For 17 crystals of two elements, the Debye temperature, longitudinal speed of sound and Poisson's ratio below were calculated with LDA in VASP.

```
crystal,structure,elastic Debye temperature (K),longitudinal speed of sound (km/s),Poisson's ratio
CrN,rock salt,687.2,8.53,0.35
VMn,CsCl type,605.4,7.60,0.30
FeCo,CsCl type,499.1,6.46,0.33
InN,rock salt,507.5,6.23,0.26
CoRh,Pmmn,478.2,6.17,0.30
SrO,NiAs type,412.1,5.65,0.28
YNi2,cubic Laves,363.6,5.24,0.33
CdF2,fluorite,339.1,5.16,0.37
SrCl2,fluorite,250.5,4.46,0.33
MgAg,CsCl type,297.7,4.44,0.32
CdS,wurtzite,221.1,4.29,0.38
KW3,Fm-3m,257.2,4.24,0.36
Li2Te,antifluorite,277.3,3.93,0.22
ZnTe,zinc blende,233.6,3.92,0.30
HgF2,fluorite,209.2,3.92,0.42
ZnHg,P4/mmm,104.6,2.67,0.45
MgTl,CsCl type,101.1,2.50,0.44
```

Of these, CrN has the highest Debye temperature (687.2 K) and MgTl the lowest Debye temperature (101.1 K). Where the Debye temperature is higher, the longitudinal speed of sound tends to be higher as well. Compare Li2Te and SrCl2: Li2Te has the higher Debye temperature (277.3 K, 250.5 K), but the lower longitudinal speed of sound (3.93 km/s, 4.46 km/s).